Volume per atom and density across crystals that contain barium

This table covers 13 crystals that contain barium. It shows volume per atom and density. These were computed with MACE-MPA-0, using MACE 0.3.16. The mean atomic mass does not depend on the method. It follows from the formula.

```json
[
  {"crystal": "Ba2RuBO6", "structure": "Fm-3m", "volume per atom (Å³)": 11.9, "mean atomic mass (u)": 48.25, "density (g/cm³)": 6.7},
  {"crystal": "Ba2HfTiO6", "structure": "P4mm", "volume per atom (Å³)": 14.2, "mean atomic mass (u)": 59.70, "density (g/cm³)": 7.0},
  {"crystal": "Ba2CaSn3O9", "structure": "Cmmm", "volume per atom (Å³)": 14.2, "mean atomic mass (u)": 54.32, "density (g/cm³)": 6.3},
  {"crystal": "BaZrNbPbO6", "structure": "Pmmm", "volume per atom (Å³)": 14.7, "mean atomic mass (u)": 62.47, "density (g/cm³)": 7.1},
  {"crystal": "BaCaYTaO6", "structure": "F-43m", "volume per atom (Å³)": 15.1, "mean atomic mass (u)": 54.33, "density (g/cm³)": 6.0},
  {"crystal": "Ba2Zr3SnO9", "structure": "P4/mmm", "volume per atom (Å³)": 15.2, "mean atomic mass (u)": 54.07, "density (g/cm³)": 5.9},
  {"crystal": "BaNbAsO6", "structure": "P312", "volume per atom (Å³)": 15.4, "mean atomic mass (u)": 44.57, "density (g/cm³)": 4.8},
  {"crystal": "BaSrMoO4", "structure": "I4mm", "volume per atom (Å³)": 15.7, "mean atomic mass (u)": 54.99, "density (g/cm³)": 5.8},
  {"crystal": "BaCuO2", "structure": "Cmmm", "volume per atom (Å³)": 16.0, "mean atomic mass (u)": 58.22, "density (g/cm³)": 6.0},
  {"crystal": "Ba4ZrHf3S2O10", "structure": "P4mm", "volume per atom (Å³)": 16.8, "mean atomic mass (u)": 70.01, "density (g/cm³)": 6.9},
  {"crystal": "Ba2CuHgO4", "structure": "P4/mmm", "volume per atom (Å³)": 19.0, "mean atomic mass (u)": 75.35, "density (g/cm³)": 6.6},
  {"crystal": "BaMoSb2", "structure": "I4/mmm", "volume per atom (Å³)": 29.1, "mean atomic mass (u)": 119.20, "density (g/cm³)": 6.8},
  {"crystal": "BaSrBi5Sb", "structure": "P4/mmm", "volume per atom (Å³)": 33.2, "mean atomic mass (u)": 173.95, "density (g/cm³)": 8.7}
]
```

The volume per atom ranges from 11.9 Å³ for Ba2RuBO6 to 33.2 Å³ for BaSrBi5Sb. Sort the crystals by mean atomic mass. The volume per atom then mostly rises along the list. So a higher mean atomic mass tends to go with a larger volume per atom. Ba2HfTiO6 and BaNbAsO6 are one exception. The mean atomic mass of Ba2HfTiO6 is higher (59.70 u against 44.57 u). But its volume per atom is smaller (14.2 Å³ against 15.4 Å³). Compare also BaZrNbPbO6 with BaSrMoO4. The mean atomic mass is higher for BaZrNbPbO6 (62.47 u) than for BaSrMoO4 (54.99 u). The volume per atom of BaZrNbPbO6 (14.7 Å³) is nevertheless smaller than that of BaSrMoO4 (15.7 Å³).